Results for crystals of space group Im-3m: formation energy, density and volume per atom

Below are the formation energy, density and volume per atom of 12 crystals of space group Im-3m. All values were calculated with PET-MAD-S 1.6 using UPET 0.3.1.

\begin{tabular}{lrrr}
\hline
crystal & formation energy (eV/atom) & density (g/cm³) & volume per atom (Å³) \\
\hline
Cs3RbF4 & -2.81 & 5.041 & 23.1 \\
Cs3RbCl4 & -2.25 & 3.768 & 34.5 \\
Th4AsP3 & -1.23 & 9.915 & 22.9 \\
Th4As3P & -1.20 & 10.376 & 23.7 \\
AlGa3Ir4 & -0.59 & 15.187 & 13.7 \\
ZrV3Rh12 & -0.49 & 11.075 & 13.9 \\
Ga3Ir4Si & -0.41 & 15.313 & 13.6 \\
Mg4Ag3Au & -0.33 & 7.233 & 17.7 \\
La4Mg3Zn & -0.15 & 4.749 & 30.3 \\
V3W5 & -0.12 & 14.845 & 15.0 \\
ScZn3Ag4 & -0.04 & 8.304 & 16.8 \\
LiMg7 & -0.01 & 1.671 & 22.0 \\
\hline
\end{tabular}

Density ranges from 1.671 g/cm³ for LiMg7 to 15.313 g/cm³ for Ga3Ir4Si. The table shows a tendency for a higher density to go along with a smaller volume per atom. Compared with Mg4Ag3Au, Th4As3P has the higher density (10.376 g/cm³ against 7.233 g/cm³), yet its volume per atom, at 23.7 Å³ against 17.7 Å³, is larger. The comparison of Cs3RbF4 with LiMg7 gives one more exception. Here Cs3RbF4 shows the higher density, 5.041 g/cm³ against 1.671 g/cm³, whereas its volume per atom of 23.1 Å³ is larger than the value of 22.0 Å³ for LiMg7. Although Cs3RbF4 has the larger volume per atom, it is the denser of the two because its atoms are heavier on average, 70.0 u against 22.1 u for LiMg7. Since density is the mean atomic mass divided by the volume per atom, this accounts for the difference. A mean density of 4.551 g/cm³ is found for the 3 crystals that contain magnesium, against 10.425 g/cm³ for the others.